Calculations with PBEsol+D3(BJ) in GPAW 26.7.0 give the ionisation energy and band gap of the 9 films with (110) faces shown in the table. Before these calculations, the structures were relaxed with r2SCAN.

| crystal | crystal structure | film | ionisation energy (eV) | band gap (eV) |
|---|---|---|---|---|
| SrCaPCl(110) | P4/mmm | 12.1 Å | 3.42 | 0.722 |
| GaSb(110) | zinc blende | 10.8 Å | 4.43 | 0.472 |
| MgTe(110) | rock salt | 16.7 Å | 4.77 | 0.440 |
| GaAs(110) | zinc blende | 6.0 Å | 5.02 | 0.274 |
| CuBr(110) | zinc blende | 8.1 Å | 5.10 | 1.341 |
| CdGeAs2(110) | I-42d | 4.2 Å | 5.24 | 0.928 |
| CsKF2(110) | P4/mmm | 11.4 Å | 5.27 | 4.545 |
| Li2SiO3(110) | Cmc2_1 | 4.7 Å | 5.57 | 3.927 |
| HgS(110) | zinc blende | 4.2 Å | 5.59 | 1.218 |

In most cases the band gap is larger where the ionisation energy is higher. GaAs(110) departs from this: its ionisation energy is higher than that of SrCaPCl(110) (5.02 eV against 3.42 eV), yet its band gap is smaller (0.274 eV against 0.722 eV). The ionisation energy of CdGeAs2(110) (5.24 eV) is close to that of CsKF2(110) (5.27 eV), while the band gap is 0.928 eV and 4.545 eV respectively. Of the crystals listed, CsKF2(110) has the largest band gap (4.545 eV) and GaAs(110) the smallest band gap (0.274 eV).